This entry holds the minimum direct gap and electron affinity of 6 films with (10-10) faces, as calculated with LDA in Quantum ESPRESSO. Before these calculations, all structures were relaxed with PBE.

```
crystal         crystal structure                     film  minimum direct gap (eV)  electron affinity (eV)
AlAs(10-10)              wurtzite                   14.0 Å                     1.48                    4.11
SiC(10-10)               wurtzite         21.4 Å, H-capped                     2.74                    2.73
ZnTe(10-10)                     –  11 Å, Te at the surface                     1.41                    4.03
LiCl(10-10)              wurtzite                   10.2 Å                     5.50                    2.19
ZnO(10-10)                      –  11 Å, Zn at the surface                     0.88                    5.38
Sc2GaN3(10-10)              P-3m1                    5.5 Å                     2.10                    3.73
```

The largest minimum direct gap in the table belongs to LiCl(10-10) (5.50 eV), the smallest to ZnO(10-10) (0.88 eV). There is a tendency for the minimum direct gap to go down as the electron affinity goes up, with some exceptions. AlAs(10-10) and ZnTe(10-10) go against this tendency. AlAs(10-10) has the larger electron affinity (4.11 eV against 4.03 eV), yet its minimum direct gap is larger (1.48 eV against 1.41 eV).